Here are 11 crystals of three elements with their volume per atom and elastic constant C33. The values were calculated with r2SCAN, using the unnamed code.

| crystal | structure | volume per atom (Å³) | C33 (GPa) |
|---|---|---|---|
| Ti3Co4Rh | R-3m | 12.458 | 331 |
| Ti3Co4Pt | R-3m | 12.601 | 340 |
| GeSn5N8 | I-4 | 14.252 | 152 |
| TiIr2W | P4/mmm | 14.893 | 469 |
| HfSiS | P4/nmm | 16.623 | 237 |
| CuBiO2 | R-3m | 17.201 | 206 |
| ZrTaGe2 | P4/mmm | 19.015 | 335 |
| Ag2AuSn | P3m1 | 19.530 | 122 |
| Cd2SeS | P4/mmm | 21.648 | 130 |
| Sn4Te3S5 | R3m | 27.859 | 66 |
| ThInTe | P4/nmm | 29.803 | 91 |

The elastic constant C33 ranges from 66 GPa for Sn4Te3S5 up to 469 GPa for TiIr2W. On the whole, the elastic constant C33 goes down as the volume per atom goes up: where the volume per atom is larger, the elastic constant C33 is mostly lower. An example that does not fit is ZrTaGe2, whose volume per atom of 19.015 Å³ is larger than the 14.252 Å³ of GeSn5N8, while its elastic constant C33, at 335 GPa, is higher than the 152 GPa of GeSn5N8. Likewise, TiIr2W has a larger volume per atom than Ti3Co4Rh (14.893 Å³ and 12.458 Å³), but the elastic constant C33 of TiIr2W is higher than that of Ti3Co4Rh, with 469 GPa against 331 GPa. The 3 crystals that contain titanium have a mean elastic constant C33 of 380 GPa, the others one of 167 GPa.